Maximum atomic spin moments for a set of crystals that contain vanadium

Given: the maximum atomic spin moments of 12 crystals that contain vanadium, as calculated with LDA (VWN) in FLEUR. Structures: relaxed with rev-vdW-DF2 before the calculations reported here. The mean atomic mass follows directly from the formula and is not a calculated value.

```
crystal	max. spin moment of an atom (μB)	mean atomic mass (u)
VCrTe4 (P2/m)	2.61	102
VTeSe (P-3m1)	0.70	86
VMoTeSe2S (P3m1)	0.49	77
VMoSe4 (P-6m2)	0.45	77
VPtS4 (P2/m)	1.00	62
VMoSe2S2 (P3m1)	0.18	61
VMoSe2S2 (P-6m2)	0.00	61
ZrVSe2S2 (P-3m1)	0.93	61
VWS4 (P-6m2)	0.23	61
VSn2S6 (P-3m1)	1.07	53
VMoS4 (P-6m2)	0.00	46
V2Ge2O5 (P-3m1)	0.97	36
```

Averaged over the 5 crystals that contain molybdenum, the maximum atomic spin moment is 0.22 μB, against 1.07 μB for the others. Sorting by maximum atomic spin moment does not sort the crystals by mean atomic mass in any clear way.